This table collects effective hole mass, mean nearest-neighbour distance and band gap for 10 crystals that contain cadmium, each calculated with r2SCAN+D3(BJ) in VASP 6.6.1.

```
crystal      structure  hole mass (mₑ)  mean nearest-neighbour distance (Å)  band gap (eV)
K6ZnCdH10        I-42m           2.032                               2.1534           4.06
Cd3Bi2S2Cl8       C2/m           1.785                               2.6010           3.05
K2CdBr2F2       P4/mmm           0.959                               2.5744           3.60
CdAl2O4         spinel           0.786                               1.9591           3.45
CdI2            P6_3mc           0.744                               3.0002           2.65
MgZn2CdO4         Amm2           0.679                               1.9829           1.16
CdSe4S          Pmn2_1           0.537                               2.3488           0.86
Cd5PbSe3S3        P3m1           0.459                               2.5922           1.37
BeCd5Se3S3        P3m1           0.403                               2.4690           1.26
ZnCd5Se3S3        P3m1           0.334                               2.5241           1.19
```

K6ZnCdH10 and CdSe4S mark the two ends of the range in band gap, with 4.06 eV and 0.86 eV. Crystals with a larger band gap mostly have a larger effective hole mass as well. Compare Cd5PbSe3S3 with MgZn2CdO4. Cd5PbSe3S3 has the larger band gap, 1.37 eV against 1.16 eV, and still its effective hole mass of 0.459 mₑ is smaller than the 0.679 mₑ of MgZn2CdO4. For the 4 entries that contain selenium, the mean band gap comes to 1.17 eV, while the rest come to 3.00 eV.